The table below lists substitution energy, distance to the site's neighbours and change in volume per atom for 10 point defects in crystals that contain tungsten. All values were calculated with HSE06 in the unnamed plane-wave code.

<table>
<tr><th>crystal</th><th>crystal structure</th><th>defect</th><th>substitution energy (eV)</th><th>mean distance to neighbours (Å)</th><th>change in volume (%)</th></tr>
<tr><td>Nb2WSi3C6</td><td>P3m1</td><td>Sn-doped, cell of 48 atoms</td><td>6.581</td><td>2.3268</td><td>4.26</td></tr>
<tr><td>WN</td><td>WC type</td><td>Cl-doped, cell of 36 atoms</td><td>5.402</td><td>2.3671</td><td>3.12</td></tr>
<tr><td>W</td><td>bcc</td><td>Na-doped, cell of 32 atoms</td><td>4.346</td><td>2.7791</td><td>0.13</td></tr>
<tr><td>BaWO4</td><td>I4_1/a</td><td>S-doped, cell of 24 atoms</td><td>2.987</td><td>2.1908</td><td>4.94</td></tr>
<tr><td>WSi2</td><td>I4/mmm</td><td>Li-doped, cell of 27 atoms</td><td>1.491</td><td>2.6186</td><td>0.06</td></tr>
<tr><td>Ni4W</td><td>I4/m</td><td>Au-doped, cell of 30 atoms</td><td>0.591</td><td>2.6047</td><td>2.13</td></tr>
<tr><td>Rh3W</td><td>P6_3/mmc</td><td>Mo-doped, cell of 24 atoms</td><td>0.190</td><td>2.6925</td><td>-0.09</td></tr>
<tr><td>WB2</td><td>P6_3/mmc</td><td>Ta-doped, cell of 48 atoms</td><td>-1.266</td><td>2.3501</td><td>0.35</td></tr>
<tr><td>NbWSi2C4</td><td>P3m1</td><td>N-doped, cell of 32 atoms</td><td>-1.655</td><td>2.0596</td><td>-0.57</td></tr>
<tr><td>W2C</td><td>P-31m</td><td>Ti-doped, cell of 27 atoms</td><td>-2.108</td><td>2.0997</td><td>-0.11</td></tr>
</table>

Crystals with a larger change in volume per atom mostly have a higher substitution energy as well. It is a tendency, not a strict rule. S-doped BaWO4 is one case that doesn't fit. Its change in volume per atom of 4.94 % is larger than the 3.12 % of Cl-doped WN. Its substitution energy of 2.987 eV is lower than the 5.402 eV of Cl-doped WN. Likewise, Au-doped Ni4W and Na-doped W do not follow it. For change in volume per atom, Au-doped Ni4W comes out at 2.13 % and Na-doped W at 0.13 %, so Au-doped Ni4W has the larger change in volume per atom. For substitution energy, Au-doped Ni4W gives 0.591 eV and Na-doped W gives 4.346 eV, so the substitution energy of Au-doped Ni4W is lower. The substitution energy of Sn-doped Nb2WSi3C6 is the highest here, 6.581 eV. The substitution energy of Ti-doped W2C is the lowest, -2.108 eV. The defect energies refer to exchange of atoms with the pure elements. The defects themselves are neutral.